Computed volume per atom and density of crystals that contain sulfur

Here are the calculated volume per atom and density for 16 crystals that contain sulfur, obtained with PET-MAD-S 1.6 in UPET 0.3.1. For completeness: the mean atomic mass is derived from the formula alone.

```
crystal,mean atomic mass (u),volume per atom (Å³),density (g/cm³)
TaS (Pnma),107,15.908,11.1
Ta2CS (P6_3/mmc),101,13.659,12.3
Na2CdAu4S4 (Ibam),98,22.581,7.2
Cd3PbSeS3 (P3m1),90,28.428,5.3
CdAg2SnSe2S2 (Fmm2),84,26.232,5.3
Zn3Be2Te3SeS (Pm),71,23.212,5.1
CuAg5As2S8 (C2),63,21.870,4.8
LaCuSO (P-6m2),63,19.927,5.2
CdCu2GeS4 (I-42m),55,19.779,4.6
Cu3AsS4 (Pmn2_1),49,18.139,4.5
Ti2VWS8 (Cmm2),49,18.643,4.4
ZrHfSi2S8 (P422),49,18.567,4.3
GeS2 (I-42d),46,24.307,3.1
Mg2Zn3SeS4 (I-4m2),45,21.403,3.5
Mg2SeS (Pmmn),40,19.088,3.5
MoSO6 (P4/n),28,12.280,3.8
```

The volume per atom ranges from 12.280 Å³ for MoSO6 to 28.428 Å³ for Cd3PbSeS3. Across these crystals, the mean atomic mass says little about the volume per atom. Split the table by whether the crystals contain cadmium: the 4 that do average 24.255 Å³ in volume per atom, the others 18.917 Å³.